**Crystals that contain zinc: minimum direct gaps**

The minimum direct gaps were calculated for 8 crystals that contain zinc. The method is PBE+D3(BJ). The program is VASP. The structures come from an earlier relaxation with r2SCAN. Mean atomic mass is fixed by the formula. It is not an output of the calculations.

```
crystal           minimum direct gap (eV)  mean atomic mass (u)
Zn2BeTeS2 (Imm2)                      1.5                 55.25
ZnSiN2 (Pna2_1)                       3.7                 30.37
ZnCd3S4 (Cm)                          1.3                 66.36
MgZnSe2 (P3m1)                        1.7                 61.91
Zn2SiO4 (Pbam)                        2.4                 31.83
Mg4ZnCdO6 (Pm)                        2.5                 30.92
ZnGeP2 (I-42d)                        1.4                 49.99
Zn4SiGe3N8 (P1)                       2.1                 38.72
```

Crystals with a higher mean atomic mass mostly have a smaller minimum direct gap. Compare MgZnSe2 and ZnGeP2. MgZnSe2 has a higher mean atomic mass, 61.91 u against 49.99 u. Yet its minimum direct gap is larger, 1.7 eV against 1.4 eV. Compare ZnSiN2 (mean atomic mass 30.37 u) with Mg4ZnCdO6 (mean atomic mass 30.92 u). The mean atomic mass is nearly the same. The minimum direct gap is not: 3.7 eV against 2.5 eV.